**Defect formation energy and maximum gap near the Fermi level of cadmium vacancies**

The table lists defect formation energy and maximum gap near the Fermi level for 11 cadmium vacancies. All values were calculated with PBE in VASP.

```
crystal	crystal structure	defect	defect formation energy (eV)	max. gap near the Fermi level (eV)
Zn3Cd2PbSe6	Cm	Cd vacancy (site 2 of 2), cell of 35 atoms	2.12	0.8
Cd4SeS3	P3m1	Cd vacancy (site 1 of 4), cell of 31 atoms	3.73	1.0
CdSe	zinc blende	Cd vacancy, cell of 31 atoms	2.13	0.7
ZnCdTe2	R3m	Cd vacancy, cell of 27 atoms	2.34	0.7
CdF2	fluorite	Cd vacancy, cell of 23 atoms	7.97	3.3
Cd5Te4S	R3m	Cd vacancy (site 4 of 5), cell of 29 atoms	2.43	0.2
Cd8Te6SeS	Pmm2	Cd vacancy (next to 1 Se and 3 Te), cell of 31 atoms	2.71	0.6
CdTe	zinc blende	Cd vacancy, cell of 31 atoms	2.42	0.7
Cd3Te2Se	P3m1	Cd vacancy (next to 1 Se and 3 Te), cell of 23 atoms	2.57	0.4
Zn4Cd4Te7S	Cm	Cd vacancy (site 3 of 4), cell of 31 atoms	2.16	0.8
Zn2CdTe3	Cm	Cd vacancy (site 2 of 2), cell of 35 atoms	2.20	0.9
```

Of all entries, the Cd vacancy in CdF2 has the highest defect formation energy (7.97 eV). The Cd vacancy in Zn3Cd2PbSe6 has the lowest (2.12 eV). Knowing the defect formation energy of a crystal here says little about its maximum gap near the Fermi level. The mean defect formation energy is 2.40 eV among the 7 crystals that contain tellurium. It is 3.99 eV among the others.

All defects are treated as neutral. The energies refer to exchange of atoms with the pure elements.